### Densities of states near the Fermi level in a set of crystals that contain cobalt

Below are the densities of states near the Fermi level of 7 crystals that contain cobalt. We calculated them with PBE, using VASP. The structures were relaxed beforehand with PBEsol. Mean atomic mass comes from the chemical formula alone. No calculation was needed for it.

| crystal | mean atomic mass (u) | DOS within 0.2 eV of the Fermi level (states/eV per atom) |
|---|---|---|
| Co2Cu (I4/mcm) | 60.5 | 1.1 |
| CoNi3Si4 (Pm) | 43.4 | 0.3 |
| Co2Ni3Pt3 (Pmmm) | 109.9 | 1.4 |
| CoNi6Pd (P4/mmm) | 64.7 | 1.4 |
| CoW (R-3m) | 121.4 | 1.1 |
| Al3Co (Cu3Au type) | 35.0 | 0.4 |
| Mn2Co3S2 (R-3m) | 50.1 | 0.8 |

Here mean atomic mass and density of states near the Fermi level mostly rise together. A higher mean atomic mass usually comes with a higher density of states near the Fermi level. CoW and CoNi6Pd break the pattern. With 121.4 u against 64.7 u, CoW has the higher mean atomic mass. Its density of states near the Fermi level of 1.1 states/eV per atom is lower than the 1.4 states/eV per atom of CoNi6Pd.